Crystals of space group Fm-3m and their band gap and effective electron mass

We calculated the band gap and effective electron mass of 11 crystals of space group Fm-3m with mBJ, using VASP, and collected the results in the table. The structures used here come from an earlier relaxation with PBE, a different method. The mean atomic mass column needs no calculation of the crystal. The formula fixes it.

```
crystal,band gap (eV),mean atomic mass (u),electron mass (mₑ)
Ba2TiPbO6,1.7,62.57,0.34
ScTaGe2O6,2.6,46.72,0.36
TaPb2BiO6,1.7,90.03,0.43
Ba2TiSnO6,3.1,53.72,0.46
Sr2TiSnO6,3.6,43.78,0.47
CsRbCd2F6,6.3,55.72,0.55
SbF3,4.5,44.69,0.66
NaYZr2O6,3.2,39.03,0.68
BiF3,5.1,66.49,0.69
Sr2HfTiO6,3.6,49.76,0.94
YF3,6.8,36.48,1.23
```

- The effective electron mass ranges from 0.34 mₑ for Ba2TiPbO6 up to 1.23 mₑ for YF3.
- There is a clear tendency in the table. Crystals whose effective electron mass is larger usually have a band gap that is larger.
- Not every pair follows this. For Sr2HfTiO6 and CsRbCd2F6 the effective electron mass is 0.94 mₑ and 0.55 mₑ, and the band gap is 3.6 eV and 6.3 eV, so Sr2HfTiO6 has the larger effective electron mass but the smaller band gap.
- Averaged over the 4 crystals that contain fluorine, the effective electron mass is 0.78 mₑ. The remaining crystals average 0.53 mₑ.